Unnamed-code calculations at the r2SCAN level gave the Fermi velocity and density of states near the Fermi level of 10 crystals that contain platinum shown in the table. The column of mean atomic mass is derived from the formula of each crystal rather than calculated.

\begin{tabular}{lrrrr}
\hline
crystal & structure & mean atomic mass (u) & mean Fermi velocity (×10⁵ m/s) & DOS within 0.2 eV of the Fermi level (states/eV per atom) \\
\hline
Pt3Rh & Cu3Au type & 172 & 3.6 & 1.706 \\
PtBi & NiAs type & 202 & 9.2 & 0.452 \\
Pd3Pt & Cu3Au type & 129 & 2.7 & 1.879 \\
TaPt & P4/mmm & 188 & 6.6 & 0.510 \\
Au3Pt & Cu3Au type & 196 & 7.2 & 0.450 \\
TaPt & P4/nmm & 188 & 5.6 & 0.430 \\
PdPt & R-3m & 151 & 3.5 & 1.803 \\
PtSb & NiAs type & 158 & 7.7 & 0.442 \\
PtSn & NiAs type & 157 & 10.3 & 0.346 \\
PtAs & NiAs type & 135 & 6.6 & 0.477 \\
\hline
\end{tabular}

Of all crystals in the table, Pd3Pt has the highest density of states near the Fermi level, at 1.879 states/eV per atom. PtSn has the lowest, at 0.346 states/eV per atom. A higher Fermi velocity usually goes together with a lower density of states near the Fermi level in this table. One exception is PtBi. Its Fermi velocity is higher than that of TaPt (P4/nmm) (9.2 ×10⁵ m/s against 5.6 ×10⁵ m/s), but its density of states near the Fermi level, 0.452 states/eV per atom, is higher than that of TaPt (P4/nmm), 0.430 states/eV per atom. For PtAs 0.477 states/eV per atom, PtSb 0.442 states/eV per atom, PtBi 0.452 states/eV per atom, where only one element changes down its group, the density of states near the Fermi level rises at some steps and falls at others.